**Change in volume per atom and maximum gap near the Fermi level for zinc-doped crystals that contain chlorine**

We calculated the change in volume per atom and maximum gap near the Fermi level of 6 zinc-doped crystals that contain chlorine at the PBEsol level with VASP 6.6.1. The values are listed in the table below.

```
crystal      crystal structure                      defect  change in volume (%)  max. gap near the Fermi level (eV)
Cs2YAgCl6                Fm-3m  Zn-doped, cell of 40 atoms                  0.18                                2.19
Cs3P2Cl9                 P-3m1  Zn-doped, cell of 28 atoms                  0.71                                2.12
Ba2CuClO2                 R-3m  Zn-doped, cell of 24 atoms                  0.67                                1.77
CsRbAgSbCl6              F-43m  Zn-doped, cell of 40 atoms                 −4.18                                1.04
Ag2BrCl                   P3m1  Zn-doped, cell of 36 atoms                 −0.52                                0.86
Cs2InAgCl6               Fm-3m  Zn-doped, cell of 40 atoms                 −1.86                                0.85
```

As a rule, though not in every case, the change in volume per atom is larger for crystals whose maximum gap near the Fermi level is larger. A comparison of Zn-doped Cs2YAgCl6 and Zn-doped Cs3P2Cl9 runs against this tendency. Zn-doped Cs2YAgCl6 has the larger maximum gap near the Fermi level of the two (2.19 eV against 2.12 eV), while its change in volume per atom (0.18 %) is smaller than that of Zn-doped Cs3P2Cl9 (0.71 %). The change in volume per atom ranges from −4.18 % for Zn-doped CsRbAgSbCl6 to 0.71 % for Zn-doped Cs3P2Cl9.